Volume per atom, density and formation energy of crystals that contain cobalt

For 12 crystals that contain cobalt, volume per atom, density and formation energy were calculated with r2SCAN using the unnamed code. The results are tabulated below. Mean atomic masses follow from the chemical formulas and are not results of the calculations. Not all of these crystals are necessarily possible to make. Calculations like these do not decide this, and some exist only on paper.

| crystal | structure | mean atomic mass (u) | volume per atom (Å³) | density (g/cm³) | formation energy (eV/atom) |
|---|---|---|---|---|---|
| Fe4CoNi2Pt | P4/mmm | 74 | 11.989 | 10.297 | -0.14 |
| TiCo6Ge6 | P6/mmm | 64 | 12.602 | 8.486 | -0.16 |
| HfCo4Ge6 | I-42m | 77 | 14.625 | 8.774 | -0.17 |
| HfCo6Ge6 | P6/mmm | 74 | 12.831 | 9.636 | -0.17 |
| CoNiSi2Ge2 | R-3m | 53 | 13.741 | 6.426 | -0.23 |
| TiNb2Al5Co4 | Pm | 50 | 13.663 | 6.120 | -0.24 |
| CoMoSi4 | P4/mmm | 45 | 13.989 | 5.287 | -0.24 |
| CoWMo2Si8 | Immm | 55 | 13.020 | 7.008 | -0.25 |
| CoB | Pnma | 35 | 7.554 | 7.665 | -0.30 |
| Al2FeCo | Heusler | 42 | 11.364 | 6.164 | -0.34 |
| Al5Co4Ru | P4/mmm | 47 | 11.706 | 6.691 | -0.57 |
| CaCo2O4 | Pnma | 32 | 9.294 | 5.665 | -1.92 |

Of the crystals listed, Fe4CoNi2Pt has the highest formation energy (-0.14 eV/atom) and CaCo2O4 the lowest formation energy (-1.92 eV/atom). Where the mean atomic mass is higher, the formation energy is mostly higher as well. Al5Co4Ru departs from this. Its mean atomic mass is higher than that of CoB (47 u against 35 u), yet its formation energy is lower (-0.57 eV/atom against -0.30 eV/atom).